Calculations with LDA in GPAW gave the band gaps shown here. The set covers 11 crystals that contain zinc. Before these calculations, the geometries were relaxed with PBE+D3(BJ). The mean atomic mass is not a calculated result. It follows from the formula.

| crystal | band gap (eV) | mean atomic mass (u) |
|---|---|---|
| MgZnSn2O4 (P4mm) | 1.308 | 48.9 |
| ZnSCl (P2_1/m) | 0.000 | 44.3 |
| ZnSnN2 (R3m) | 0.000 | 53.0 |
| ZnAl2SiO6 (P-3m1) | 0.597 | 24.3 |
| ZnSnTeSe (R3m) | 0.308 | 97.7 |
| ZnO (P4_2/mnm) | 0.718 | 40.7 |
| ZnS (P3m1) | 1.380 | 48.7 |
| ZnCl2 (Ibam) | 3.835 | 45.4 |
| MgZn2Si3N6 (Cm) | 1.028 | 26.9 |
| TiZnCl2O2 (Pmm2) | 2.104 | 36.0 |
| ZnSiCS (R3m) | 0.000 | 34.4 |

Split the table by whether the crystals contain chlorine. The 3 that do have a mean band gap of 1.980 eV. The others have 0.667 eV. In this set, the band gap does not follow the mean atomic mass.